We calculated the maximum atomic spin moment and gap between filled and empty levels for 9 titanium-doped crystals with HSE06 in VASP. The results are given in the table. The structures used here had first been relaxed with a different method, r2SCAN.

| crystal | crystal structure | defect | max. spin moment of an atom (μB) | gap between filled and empty levels (eV) |
|---|---|---|---|---|
| LaAlO3 | R-3c | Ti-doped, cell of 40 atoms | 0.9 | 3.00 |
| AlBiO3 | R3c | Ti-doped, cell of 40 atoms | 0.9 | 2.88 |
| InCl3 | – | Ti-doped, sheet, cell of 32 atoms | 0.9 | 2.81 |
| AlAgS2 | I-42d | Ti-doped, cell of 32 atoms | 0.9 | 2.19 |
| WO3 | P2_1/c | Ti-doped, cell of 32 atoms | 0.7 | 1.90 |
| GaAlSb2 | I-42d | Ti-doped, cell of 40 atoms | 1.0 | 1.40 |
| MgMnCr4Se8 | F-43m | Ti-doped, cell of 28 atoms | 4.5 | 1.22 |
| GeTe | R3m | Ti-doped, cell of 32 atoms | 1.6 | 0.78 |
| SrBi2O6 | P-31m | Ti-doped, cell of 27 atoms | 0.2 | 0.00 |

Sorting the crystals by gap between filled and empty levels left their maximum atomic spin moment values in no recognisable order. Reading down the column, we found the largest maximum atomic spin moment for Ti-doped MgMnCr4Se8 (4.5 μB) and the smallest maximum atomic spin moment for Ti-doped SrBi2O6 (0.2 μB).